Each row is one of 11 single layers, with its mean nearest-neighbour distance and net spin moment per atom as calculated with PBE in GPAW 26.7.0.

| crystal | mean nearest-neighbour distance (Å) | net moment per atom (μB) |
|---|---|---|
| FeBiSbTe4 | 2.938 | 0.569 |
| TiCdNiTe4 | 2.747 | 0.045 |
| VRhSn2Te6 | 2.734 | 0.203 |
| MnBr2 | 2.707 | 1.667 |
| PtMoTe4 | 2.690 | 0.106 |
| VRhGeSnTe6 | 2.670 | 0.203 |
| HfMnPTe2 | 2.633 | 0.636 |
| Hf2VSe6 | 2.607 | 0.130 |
| VSbSe4 | 2.569 | 0.170 |
| FeAsTe3 | 2.559 | 0.138 |
| VIBrO | 2.152 | 0.250 |

As for net spin moment per atom and mean nearest-neighbour distance, I can't see a clear link between them in these numbers. Of all the crystals here, MnBr2 gives the largest net spin moment per atom, 1.667 μB, and TiCdNiTe4 the smallest net spin moment per atom, 0.045 μB.